The table lists 9 crystals of space group I-4 with their elastic constant C33 and isotopically pure lattice thermal conductivity at 300 K. I calculated all values with PET-MAD-S 1.6 in UPET.

```
crystal     C33 (GPa)  lattice thermal conductivity at 300 K, single isotopes (W/(m K))
HgAl2Se4        55.74                                                                 2
Al2HgS4         63.06                                                                 3
Tl2CuAgTe4      52.26                                                                 3
HfGe2SnO8      281.43                                                                 6
LiAlGeO4       115.14                                                                12
Al4GaSb5        73.39                                                                33
Al4GaP5        122.78                                                                41
Al4GaAs5       102.58                                                                42
Al4GaN5        292.77                                                               102
```

For elastic constant C33, the range runs from 52.26 GPa for Tl2CuAgTe4 up to 292.77 GPa for Al4GaN5. As a rule, the isotopically pure lattice thermal conductivity at 300 K is higher where the elastic constant C33 is higher, with some exceptions. I note an exception in HfGe2SnO8 and Al4GaAs5. The elastic constant C33 is 281.43 GPa for HfGe2SnO8 and 102.58 GPa for Al4GaAs5, and the isotopically pure lattice thermal conductivity at 300 K is 6 W/(m K) and 42 W/(m K), so the isotopically pure lattice thermal conductivity at 300 K of HfGe2SnO8 is lower.